Calculations with PBEsol in the unnamed plane-wave code gave formation energy, mean nearest-neighbour distance and maximum atomic spin moment for 8 crystals that contain manganese. The results are listed below.

<table>
<tr><th>crystal</th><th>structure</th><th>formation energy (eV/atom)</th><th>mean nearest-neighbour distance (Å)</th><th>max. spin moment of an atom (μB)</th></tr>
<tr><td>MnCu2</td><td>Immm</td><td>0.1373</td><td>2.53</td><td>3.4</td></tr>
<tr><td>MnFeCoNi5</td><td>P4/mmm</td><td>0.0121</td><td>2.46</td><td>2.7</td></tr>
<tr><td>Mn3As</td><td>Pm-3n</td><td>-0.0171</td><td>2.31</td><td>1.1</td></tr>
<tr><td>MnCoB2</td><td>I-4m2</td><td>-0.4904</td><td>1.94</td><td>1.4</td></tr>
<tr><td>Mn4FeRh7Si4</td><td>P-43m</td><td>-0.5503</td><td>2.51</td><td>3.5</td></tr>
<tr><td>MnFeP2</td><td>Cc</td><td>-0.7448</td><td>2.22</td><td>1.1</td></tr>
<tr><td>KNaMnCl6</td><td>P312</td><td>-1.3727</td><td>2.41</td><td>2.8</td></tr>
<tr><td>Sr2MnGaO5F</td><td>Pmmm</td><td>-2.4741</td><td>2.05</td><td>2.3</td></tr>
</table>

- MnCu2 has the largest mean nearest-neighbour distance in the table, 2.53 Å. The smallest mean nearest-neighbour distance belongs to MnCoB2, with 1.94 Å.
- Crystals with a larger mean nearest-neighbour distance mostly have a larger maximum atomic spin moment as well.
- Compare Mn3As and Sr2MnGaO5F. For Mn3As, the mean nearest-neighbour distance is 2.31 Å, for Sr2MnGaO5F it is 2.05 Å. So the mean nearest-neighbour distance of Mn3As is larger. But the maximum atomic spin moment of Mn3As, 1.1 μB, is smaller than that of Sr2MnGaO5F, 2.3 μB.